Table of volume per atom, formation energy and minimum direct gap for crystals that contain selenium

In the table I have put together the volume per atom, formation energy and minimum direct gap of 9 crystals that contain selenium. I calculated every value myself in GPAW 26.7.0 at the PBE+D3(BJ) level.

```
crystal      structure  volume per atom (Å³)  formation energy (eV/atom)  minimum direct gap (eV)
Cd2SeS             R3m                26.642                      -0.618                     0.70
ZrHf3Se5S3        P3m1                23.249                      -1.476                     1.10
Zr3TiSe8          Pmm2                24.822                      -1.143                     0.47
Se5O                C2                23.079                      -0.029                     1.15
Mo4TeSeS6         P3m1                18.278                      -0.858                     0.94
ZrHf2Se2S4        C2/m                22.625                      -1.575                     0.79
Bi5AsTe3Se3       P3m1                29.696                      -0.191                     0.23
SiSn4Se10        P-3m1                24.541                      -0.340                     0.71
AlGa2InSe4        P3m1                25.673                      -0.553                     0.88
```

I found the largest minimum direct gap for Se5O, at 1.15 eV, while the smallest belongs to Bi5AsTe3Se3, at 0.23 eV. In general I found that a larger volume per atom goes together with a smaller minimum direct gap, but not in every case. I noticed at least one case that does not fit. With 23.249 Å³, the volume per atom of ZrHf3Se5S3 is larger than the 22.625 Å³ of ZrHf2Se2S4, but the minimum direct gap of ZrHf3Se5S3 is larger, at 1.10 eV against 0.79 eV. The comparison of Se5O with Mo4TeSeS6 breaks the tendency too: Se5O has a larger volume per atom, 23.079 Å³ rather than 18.278 Å³, but a minimum direct gap that is larger, 1.15 eV rather than 0.94 eV.